## Calculated Poisson's ratio and Young's modulus for crystals that contain zirconium

Using UPET and PET-OMAD-S, we determined the Poisson's ratio and Young's modulus of 14 crystals that contain zirconium. The table summarizes these results.

| crystal | structure | Poisson's ratio | Young's modulus (GPa) |
|---|---|---|---|
| ZrTa3Al2C2 | P3m1 | 0.23 | 270.9 |
| ZrSF2 | P4/mmm | 0.30 | 107.2 |
| Zr3Hf | Imm2 | 0.33 | 90.9 |
| Zr5HfN6 | C2/m | 0.26 | 347.2 |
| ZrHf3Al2C2 | P3m1 | 0.21 | 214.4 |
| ZrSn3O8 | R-3 | 0.31 | 246.8 |
| ZrW2 | cubic Laves | 0.34 | 195.1 |
| ZrSnSe4 | I-4 | 0.33 | 11.0 |
| ZrTaC2 | P-3m1 | 0.23 | 416.1 |
| ZrTaMoSi6 | P2 | 0.22 | 276.1 |
| Zr2TaNbN4 | Cm | 0.26 | 377.4 |
| Zr2GaSb | Amm2 | 0.31 | 117.5 |
| Zr3HfNi4Sn4 | P-43m | 0.27 | 177.4 |
| ZrPtSi | Pnma | 0.28 | 238.2 |

Crystals with a higher Young's modulus mostly showed a lower Poisson's ratio. One deviation concerned Zr5HfN6 and ZrHf3Al2C2. Although Zr5HfN6 had the higher Young's modulus, with 347.2 GPa against 214.4 GPa, its Poisson's ratio (0.26) was higher than that of ZrHf3Al2C2 (0.21).

Grouping the crystals showed a mean Poisson's ratio of 0.22 for the 3 that contain carbon, against 0.29 for all others. Among these crystals, the Poisson's ratio was highest for ZrW2, with 0.34, and lowest for ZrHf3Al2C2, with 0.21.